# Calculated net spin moments per atom of crystals that contain oxygen

Listed below are 10 crystals that contain oxygen with their net spin moments per atom, as obtained from r2SCAN calculations in VASP. The geometries are those obtained from an earlier relaxation with PBE+U. The mean atomic mass is not a calculated result but follows directly from the chemical formula.

| crystal | structure | mean atomic mass (u) | net moment per atom (μB) |
|---|---|---|---|
| VTlAgO4 | Pnma | 61 | 0.00 |
| Mn4Fe3PbO12 | R-3 | 39 | 0.00 |
| Na2Mn3Ge5O14 | P-1 | 33 | 0.21 |
| LiScNi2O4 | P4/nmm | 29 | 0.00 |
| Cs2VO3 | Cmcm | 61 | 0.17 |
| V3CdFe8O16 | Pmm2 | 35 | 0.10 |
| VRh3O6 | Cmmm | 46 | 0.29 |
| Nb2VO6 | P4_2/mnm | 37 | 0.00 |
| Li4FeTe3O12 | P2 | 33 | 0.20 |
| CrAg3O3 | P4_2/mnm | 61 | 0.40 |

From these values, no systematic dependence of the mean atomic mass on the net spin moment per atom can be identified.